The maximum atomic spin moment and gap between filled and empty levels shown for the following 6 point defects in crystals that contain germanium were obtained by calculation, with HSE03 as the method and the unnamed code as the code. All geometries had been relaxed with PBEsol prior to the calculations reported here.

```
crystal    crystal structure                                      defect  max. spin moment of an atom (μB)  gap between filled and empty levels (eV)
ZrHfGe2O8                I-4                  Ga-doped, cell of 24 atoms                              0.14                                      0.00
Sr2TiGeO6              Fm-3m                   P-doped, cell of 40 atoms                              0.29                                      0.00
SiGe3O8                   C2                  In-doped, cell of 48 atoms                              0.32                                      0.32
SiGeSn2O8               Cmm2                  Nb-doped, cell of 48 atoms                              0.45                                      1.09
Si3Ge3N8                  Cc  Ge vacancy (site 1 of 3), cell of 27 atoms                              0.46                                      1.49
Ge5SnN8                   Pm  Ge vacancy (site 1 of 5), cell of 27 atoms                              0.68                                      0.67
```

The 3 crystals that contain silicon have a mean gap between filled and empty levels of 0.97 eV, while the others have a mean of 0.22 eV. Crystals with a larger maximum atomic spin moment tend to have a larger gap between filled and empty levels as well. For the Ge vacancy in Ge5SnN8 and Nb-doped SiGeSn2O8, the relation is reversed. The maximum atomic spin moment of the Ge vacancy in Ge5SnN8 is larger (0.68 μB against 0.45 μB), but its gap between filled and empty levels is smaller (0.67 eV against 1.09 eV).